### Computed band gaps for crystals that contain indium

Here are 15 crystals that contain indium. We calculated their band gaps with BLYP, using Quantum ESPRESSO. Structures first, then these numbers. The structures were relaxed with PBEsol. Everything is calculated except the mean atomic mass. That one you read off the formula.

```
crystal       structure  mean atomic mass (u)  band gap (eV)
Al2GaInN4          P3m1                    37          1.378
Al2Ga3InN6         P3m1                    38          1.154
ScIn3B2N6            Cm                    41          0.606
AlIn3O6              R3                    47          1.895
MgIn2GeN4           I-4                    48          0.986
ScIn3O6              R3                    49          2.280
MgIn2S4          spinel                    55          1.831
Al2In3P5             Cm                    55          1.185
GaInAsN            Pmm2                    68          0.000
Al3In3SbAs4P         Cm                    73          0.723
InCo2As            P2_1                    77          0.000
Al2In3Sb4N          R3m                    90          0.000
Al2In3Sb4As         R3m                    96          0.000
GaInBiAs           Pmm2                   117          0.000
InAu3              Pmmn                   176          0.000
```

Put the mean atomic mass next to the band gap. Mostly, when one goes up, the other goes down. But look at MgIn2S4 and ScIn3B2N6. MgIn2S4 has the higher mean atomic mass, 55 u against 41 u. Yet its band gap is larger: 1.831 eV against 0.606 eV.

Same thing with ScIn3O6 and Al2Ga3InN6. Look at mean atomic mass first. ScIn3O6 is at 49 u and Al2Ga3InN6 is at 38 u, so ScIn3O6 has the higher mean atomic mass. Now band gap. ScIn3O6 is at 2.280 eV and Al2Ga3InN6 is at 1.154 eV. So the band gap of ScIn3O6 is larger. Average the band gap over the 5 crystals that contain arsenic. You get 0.145 eV. Over the rest, 1.131 eV.

BLYP band gaps are usually smaller than measured. So read these numbers with that in mind.